We ran HSE06 calculations in the unnamed plane-wave code for 8 crystals that contain silicon and report their minimum direct gap and mean nearest-neighbour distance in the following table. The mean atomic mass is listed for reference and follows from the formula, not from any calculation.

\begin{tabular}{lrrrr}
\hline
crystal & structure & minimum direct gap (eV) & mean atomic mass (u) & mean nearest-neighbour distance (Å) \\
\hline
SiGeSn2O8 & I-4m2 & 3.7 & 38.84 & 1.75 \\
Si6GeC5 & P31m & 2.3 & 25.10 & 1.93 \\
SiS2 & C222\_1 & 3.8 & 30.74 & 2.13 \\
SiSe2 & C222\_1 & 2.9 & 62.01 & 2.28 \\
CdSiP2 & I-42d & 2.0 & 50.61 & 2.33 \\
Ag2SiSe3 & Cmc2\_1 & 1.8 & 80.12 & 2.38 \\
SiGe & P6\_3mc & 1.4 & 50.36 & 2.40 \\
SiGe5 & Imm2 & 1.3 & 65.21 & 2.42 \\
\hline
\end{tabular}

In most cases, the crystal with the larger mean nearest-neighbour distance has the smaller minimum direct gap. Compare SiS2 and SiGeSn2O8: SiS2 has a larger mean nearest-neighbour distance, 2.13 Å against 1.75 Å, and still its minimum direct gap of 3.8 eV is larger than the 3.7 eV of SiGeSn2O8. Of all entries, SiGe5 has the largest mean nearest-neighbour distance (2.42 Å), while SiGeSn2O8 has the smallest (1.75 Å).